We calculated the minimum direct gaps of 13 crystals that contain silicon with PBE, using VASP, and collected the results in the table. The crystal structures were relaxed beforehand with another method, PBEsol. The formula alone determines the mean atomic mass, so that column is not a result of the calculations.

| crystal | structure | mean atomic mass (u) | minimum direct gap (eV) |
|---|---|---|---|
| SiGe3 | P6_3mc | 61.5 | 0.18 |
| Sr6SiSN2 | P4/mmm | 61.4 | 0.26 |
| Ba4AlGa3Si4H4 | P3m1 | 56.4 | 1.02 |
| Si4Ge | R3m | 37.0 | 1.29 |
| SiGeSnN4 | P2_1/m | 39.4 | 1.82 |
| Si2Ge3SnN8 | Pm | 36.1 | 2.21 |
| ZnSiN2 | R-3m | 30.4 | 2.81 |
| Mg4Si2GeSnN8 | P1 | 28.5 | 2.92 |
| Hf2SiSnO8 | Cmm2 | 52.6 | 2.96 |
| ZrSi3O8 | Cmmm | 25.3 | 2.96 |
| Si3N4 | Fd-3m | 20.0 | 3.44 |
| Li2Si2O5 | I4_1/a | 16.7 | 4.29 |
| SiCO4 | P6_3mc | 17.3 | 5.76 |

Among these crystals, SiGe3 has the smallest minimum direct gap (0.18 eV) and SiCO4 the largest (5.76 eV). Compare the mean atomic mass and minimum direct gap columns: a higher mean atomic mass tends to go with a smaller minimum direct gap. One pair that goes against it is Hf2SiSnO8 (mean atomic mass 52.6 u, minimum direct gap 2.96 eV) and Si2Ge3SnN8 (mean atomic mass 36.1 u, minimum direct gap 2.21 eV). Hf2SiSnO8 has the higher mean atomic mass, yet its minimum direct gap is larger. Take the 4 crystals that contain oxygen. Their mean minimum direct gap is 3.99 eV, against 1.77 eV for the others.